Calculated values of net spin moment per atom and work function are reported here for 10 films with (001) faces. They were obtained with SIESTA at the WC level. All calculations used structures that had been relaxed beforehand with PBEsol.

```
crystal,crystal structure,film,net moment per atom (μB),work function (eV)
NiPd(001),C2/m,4.3 Å,0.55,5.120
CoCu(001),P2/m,12.1 Å,0.81,5.025
MnS2(001),Pa-3,10.9 Å,0.64,4.843
Fe2CoPt(001),Cmcm,4.1 Å,2.08,4.752
CoNi4(001),C2/m,15.7 Å,0.87,4.428
MnCu2Sn(001),Cmcm,4.3 Å,1.01,4.341
Fe2MoB4(001),Immm,6.3 Å,0.48,4.325
MnSi(001),P2_13,6.7 Å,0.86,4.214
Fe(001),–,"13 Å, Fe at the surface",2.44,3.538
Al3Fe2(001),I4/mmm,21.4 Å,0.02,3.078
```

The values of work function span the interval between 3.078 eV, for Al3Fe2(001), and 5.120 eV, for NiPd(001). No clear relation between the work function and the net spin moment per atom is apparent in this table. The mean work function is 3.923 eV for the 4 crystals that contain iron and 4.662 eV for those that do not.